## Table of volume per atom, elastic constant C12 and minimum optical phonon frequency for crystals that contain carbon

Calculated values (PET-OMat-S, UPET) of the volume per atom, elastic constant C12 and minimum optical phonon frequency for 17 crystals that contain carbon follow.

```
crystal	structure	volume per atom (Å³)	C12 (GPa)	min. optical phonon at Γ (cm⁻¹)
Pb3C	P-4m2	28.59	17	25
Si3Ge5Sn3C	P3m1	23.49	35	33
VTlSnC	P3m1	21.14	39	32
ScNbInC	P-6m2	17.10	70	56
Ti4ZnPbC2	P-6m2	14.88	75	59
Cr4AlSnC2	P-6m2	12.03	77	75
Si5Ge2C3	I-4m2	14.13	82	70
HfTiC	R3m	14.84	89	198
TaCr3CN3	P3m1	9.06	100	130
TiTaSiC	R3m	13.60	120	152
HfWMoC2	R3m	12.72	123	93
Ti2AlW2C3	P3m1	12.05	123	43
NbSi2SnC2	P3m1	15.14	125	49
Zr4Nb2C3N3	P-3m1	12.11	140	87
Ti3VWC5	R3m	10.00	148	87
Ti6VC2N5	R3m	9.66	154	101
TaVC2	P4/mmm	10.30	209	200
```

Where the volume per atom is larger, the elastic constant C12 is mostly lower. Compare NbSi2SnC2 with Cr4AlSnC2: volume per atom 15.14 Å³ against 12.03 Å³, elastic constant C12 125 GPa against 77 GPa. The volume per atom of NbSi2SnC2 is larger, yet its elastic constant C12 is higher. Mean elastic constant C12: 143 GPa for the 3 crystals that contain tantalum, 93 GPa for the rest.